### Results for lead-doped crystals: calculated change in volume per atom and maximum gap near the Fermi level

Listed below are the change in volume per atom and maximum gap near the Fermi level of 11 lead-doped crystals, as obtained from calculations at the PBE level with the unnamed code.

| crystal | crystal structure | defect | change in volume (%) | max. gap near the Fermi level (eV) |
|---|---|---|---|---|
| ScInO3 | R3c | Pb-doped, cell of 40 atoms | 1.35 | 1.4 |
| GaInP2 | Pmn2_1 | Pb-doped, −2.25% biaxial strain in the (001) plane, cell of 32 atoms | 2.06 | 0.4 |
| GaP | wurtzite | Pb-doped, cell of 36 atoms | 2.55 | 0.5 |
| AlGa3P4 | Amm2 | Pb-doped, cell of 32 atoms | 2.82 | 0.8 |
| AlGaB4N6 | Cm | Pb-doped, cell of 72 atoms | 3.18 | 1.8 |
| Al3In2As5 | C2 | Pb-doped, cell of 30 atoms | 3.21 | 0.3 |
| GaCuSiO4 | Cc | Pb-doped, cell of 42 atoms | 3.77 | 0.8 |
| Al2Ga3In3N8 | Cm | Pb-doped, cell of 32 atoms | 4.07 | 0.3 |
| LiAgO | P-42m | Pb-doped, cell of 24 atoms | 4.34 | 0.8 |
| NaLiTaNbO6 | R3 | Pb-doped, cell of 40 atoms | 5.16 | 2.4 |
| NaLiAg2O2 | C2/c | Pb-doped, cell of 24 atoms | 5.79 | 1.2 |

The data do not indicate a systematic dependence of the maximum gap near the Fermi level on the change in volume per atom. The mean change in volume per atom is 5.10 % for the 3 entries that contain lithium and 2.88 % for all other entries. Although Pb-doped AlGaB4N6 and Pb-doped Al3In2As5 are close in change in volume per atom, at 3.18 % and 3.21 %, their maximum gap near the Fermi level differs markedly, being 1.8 eV and 0.3 eV respectively. Among the crystals in the table, Pb-doped NaLiAg2O2 has the largest change in volume per atom, at 5.79 %, and Pb-doped ScInO3 has the smallest change in volume per atom, at 1.35 %.